Calculated Poisson's ratio, elastic constant C13, mean nearest-neighbour distance and elastic constant C12 of crystals that contain silicon

The following table gives the Poisson's ratio, elastic constant C13, mean nearest-neighbour distance and elastic constant C12 of 8 crystals that contain silicon, as calculated with PET-MAD-S 1.6+D3(BJ) in UPET.

\begin{tabular}{lrrrr}
\hline
crystal & Poisson's ratio & C13 (GPa) & mean nearest-neighbour distance (Å) & C12 (GPa) \\
\hline
SiSnSe3S (P3m1) & 0.27 & 10 & 2.550 & 50 \\
SiSe2 (I-42d) & 0.23 & 29 & 2.285 & 3 \\
Si3Sn3N8 (P-6) & 0.28 & 56 & 1.814 & 105 \\
CdCu2SiSe4 (I-42m) & 0.34 & 56 & 2.365 & 61 \\
Zr3Si3N8 (P-6) & 0.35 & 59 & 1.827 & 99 \\
ZrSiSe (P4/nmm) & 0.21 & 70 & 2.681 & 66 \\
SiBPN4 (R3) & 0.31 & 106 & 1.493 & 115 \\
Si3Ge3N8 (R3) & 0.27 & 119 & 1.756 & 156 \\
\hline
\end{tabular}

- On the whole, the mean nearest-neighbour distance decreased as the elastic constant C12 increased, so that crystals with a higher elastic constant C12 mostly had a smaller mean nearest-neighbour distance.
- This did not hold for ZrSiSe and SiSe2. The elastic constant C12 of ZrSiSe, 66 GPa, exceeded that of SiSe2, 3 GPa, but the mean nearest-neighbour distance of ZrSiSe was larger, at 2.681 Å against 2.285 Å.
- Of the crystals in the table, ZrSiSe had the largest mean nearest-neighbour distance, at 2.681 Å, and SiBPN4 the smallest, at 1.493 Å.

The calculations gave no indication of whether every crystal considered could be synthesized. Some were known only as hypothetical structures.